## Results for crystals that contain oxygen: formation energy and minimum direct gap

Listed are 15 crystals that contain oxygen with their formation energy and minimum direct gap, as calculated in CP2K 2026.2 with LDA. The mean atomic mass was not calculated but followed from the formula.

| crystal | structure | mean atomic mass (u) | formation energy (eV/atom) | minimum direct gap (eV) |
|---|---|---|---|---|
| Si2CO6 | C222 | 18 | -2.31 | 7.5 |
| SiC3O8 | C2 | 16 | -1.59 | 6.7 |
| MgZrB2O6 | R-3 | 23 | -3.07 | 4.4 |
| YAlO3 | I4/mcm | 33 | -3.69 | 3.6 |
| SiGeO4 | P2_1/c | 27 | -2.51 | 3.4 |
| LaAlGa2O6 | R3 | 40 | -2.74 | 3.2 |
| BiOF | Pbcm | 81 | -1.87 | 2.9 |
| MgZnO2 | R-3m | 30 | -2.20 | 2.8 |
| PbAs2O6 | P-31m | 50 | -1.44 | 2.5 |
| MgPbO2 | P4mm | 66 | -1.73 | 2.3 |
| ScAlCu2O4 | P2/m | 33 | -2.44 | 2.0 |
| KBi4IO6 | P6/mmm | 91 | -1.09 | 1.8 |
| TiSnO4 | Cmmm | 38 | -2.61 | 1.7 |
| CaZn2CdO4 | P3m1 | 43 | -1.79 | 0.8 |
| NaBiO3 | R-3c | 56 | -1.17 | 0.5 |

A tendency showed between minimum direct gap and mean atomic mass: as one rose, the other mostly fell. Against this tendency, BiOF had a larger minimum direct gap than TiSnO4 (2.9 eV and 1.7 eV) but a higher mean atomic mass (81 u and 38 u).